**Crystals of space group P3m1: volume per atom and density**

The table lists the volume per atom and density of 8 crystals of space group P3m1, calculated with AM05 in SIESTA. The mean atomic mass column reflects the formula of each crystal, not a computed value.

| crystal | volume per atom (Å³) | density (g/cm³) | mean atomic mass (u) |
|---|---|---|---|
| B3SbP2 | 13.8 | 4.33 | 36 |
| WSiGe2O8 | 22.6 | 2.97 | 40 |
| MgZnPI | 28.1 | 3.65 | 62 |
| Zn4Se3S | 22.3 | 4.94 | 66 |
| Li3LaBiP | 20.7 | 5.34 | 67 |
| In3As2P | 27.9 | 5.21 | 88 |
| AlGa5Sb6 | 29.2 | 5.25 | 92 |
| AgSbSe2 | 29.7 | 5.41 | 97 |

A larger volume per atom usually goes with a higher mean atomic mass in this set. One exception is WSiGe2O8 compared with Li3LaBiP. Its volume per atom is larger (22.6 Å³ against 20.7 Å³), while its mean atomic mass is lower (40 u against 67 u). Similar volumes per atom, 28.1 Å³ for MgZnPI and 27.9 Å³ for In3As2P, go with distinct mean atomic masses, 62 u and 88 u.